Results for films with (110) faces: mean nearest-neighbour distance, surface energy and minimum direct gap

For 9 films with (110) faces, the table lists mean nearest-neighbour distance, surface energy and minimum direct gap. These are calculated values, obtained with WC in SIESTA 5.4.2.

```
crystal,crystal structure,film,mean nearest-neighbour distance (Å),surface energy (J/m²),minimum direct gap (eV)
GeSnTe2(110),P4/mmm,12.2 Å,2.8853,0.241,0.51
LiAgF2(110),Pmn2_1,8.5 Å,1.9386,0.247,1.82
CdCN2(110),I-42d,6.9 Å,1.4712,0.291,3.06
InBi(110),zinc blende,9.7 Å,2.9179,0.342,0.25
GaCuSe2(110),I-42d,9.9 Å,2.3961,0.458,1.14
CuInS2(110),I-42d,3.9 Å,2.3101,0.487,1.34
ZnF2(110),rutile,6.7 Å,1.9736,0.503,3.76
YVO4(110),I4_1/amd,5.0 Å,1.8010,0.842,3.10
Sr2SnO4(110),Cmce,7.8 Å,2.1293,1.160,2.47
```

In most cases a larger minimum direct gap goes with a smaller mean nearest-neighbour distance, although there are exceptions. The trend breaks down for ZnF2(110) and CdCN2(110). Although ZnF2(110) has the larger minimum direct gap of the two (3.76 eV and 3.06 eV), its mean nearest-neighbour distance is larger than that of CdCN2(110) (1.9736 Å and 1.4712 Å). The mean nearest-neighbour distance is largest for InBi(110), at 2.9179 Å, and smallest for CdCN2(110), at 1.4712 Å.